# Crystals of three elements: Poisson's ratio and minimum optical phonon frequency

For 12 crystals of three elements, the Poisson's ratio and minimum optical phonon frequency given below were obtained from MACE-MPA-0+D3(BJ) calculations carried out in MACE.

| crystal | structure | Poisson's ratio | min. optical phonon at Γ (cm⁻¹) |
|---|---|---|---|
| W2TeSe3 | C2/m | 0.278 | 19.1 |
| YAlN2 | P3m1 | 0.376 | 147.4 |
| BaSr4O5 | Immm | 0.242 | 68.1 |
| GeBiTe3 | R-3 | 0.282 | 38.6 |
| Ta2Te2S9 | Fdd2 | 0.340 | 20.0 |
| GeSb2O5 | Cmc2_1 | 0.295 | 47.4 |
| ZrGeO4 | P-42_1m | 0.291 | 94.3 |
| ZnCd3Cl8 | C2/m | 0.294 | 36.0 |
| As4S3O3 | C2 | 0.310 | 26.9 |
| HfSn3S8 | C2/m | 0.259 | 38.8 |
| P2Te2Se | R-3m | 0.276 | 60.2 |
| BeSnS2 | Cm | 0.280 | 118.5 |

The Poisson's ratio ranges from 0.242 for BaSr4O5 to 0.376 for YAlN2. The Poisson's ratio shows no systematic dependence on the minimum optical phonon frequency for these crystals.